We calculate the mean nearest-neighbour distance, work function and layer spacing of 13 sheets that contain molybdenum with PBE+D3(BJ), using VASP, and collect the results in the table below.

```
crystal        form  mean nearest-neighbour distance (Å)  work function (eV)  layer spacing (Å)
ReMoSe4    2 layers                               2.5144               4.170              6.409
ReMo2S6    2 layers                               2.3859               4.216              5.988
ReMoS4     3 layers                               2.3869               4.418              6.023
Mo3Se4     2 layers                               2.5347               4.692             14.555
TaMoSe4    4 layers                               2.5544               5.446              6.234
Ta2ReMoS8  2 layers                               2.4140               5.472              5.969
NbMoSe4    2 layers                               2.5493               5.503              6.295
TiMoSe4    4 layers                               2.5302               5.560              6.257
MoSnS4     2 layers                               2.4472               5.886              5.808
TaMoS4     2 layers                               2.4224               5.939              5.976
NbMoS4     3 layers                               2.4173               6.049              5.876
ZrMoS4     2 layers                               2.4464               6.146              5.955
HfMoS4     2 layers                               2.4442               6.151              5.919
```

As a rule, where the work function is larger, the layer spacing is smaller. The tendency does not hold for NbMoSe4 and ReMo2S6. With 5.503 eV against 4.216 eV, NbMoSe4 has the larger work function, yet its layer spacing (6.295 Å) is larger than that of ReMo2S6 (5.988 Å). HfMoS4 shows the largest work function in the table, at 6.151 eV, while ReMoSe4 has the smallest, at 4.170 eV.